# Films that contain titanium compared by work function, density of states near the Fermi level and surface energy

Values for work function, density of states near the Fermi level and surface energy of 12 films that contain titanium come from PBE calculations run in Quantum ESPRESSO.

```
crystal        crystal structure    film  work function (eV)  DOS within 0.2 eV of the Fermi level (states/eV per atom)  surface energy (J/m²)
Ti3CN2(10-10)              P-3m1  10.5 Å                 3.9                                                      0.396                    3.0
Ti5Nb(010)                    Cm   7.1 Å                 3.3                                                      1.416                    1.9
TiNb(100)                   Cmmm   9.8 Å                 3.5                                                      1.489                    1.9
TiTaN2(10-10)              P-3m1   7.6 Å                 4.1                                                      0.550                    1.9
TiSiGe(100)                 Fdd2   6.2 Å                 4.0                                                      0.793                    1.8
Ti4NbN5(100)                I4/m  13.5 Å                 2.9                                                      0.447                    1.7
Ti3Nb(100)                I4/mmm   6.0 Å                 4.0                                                      1.718                    1.7
TiAl(110)                 P4/mmm  17.9 Å                 4.0                                                      0.967                    1.6
ZrTiSi4(010)              P2_1/m   7.3 Å                 4.3                                                      0.447                    1.5
Ti4O5(100)                  I4/m   9.9 Å                 2.5                                                      0.375                    1.2
Ti2BrN(11-20)              P-6m2   4.6 Å                 3.4                                                      0.908                    0.6
TiNbO4(010)                 Cmmm  10.2 Å                 4.2                                                      0.600                    0.5
```

Sorting by the surface energy does not sort the density of states near the Fermi level in any clear way.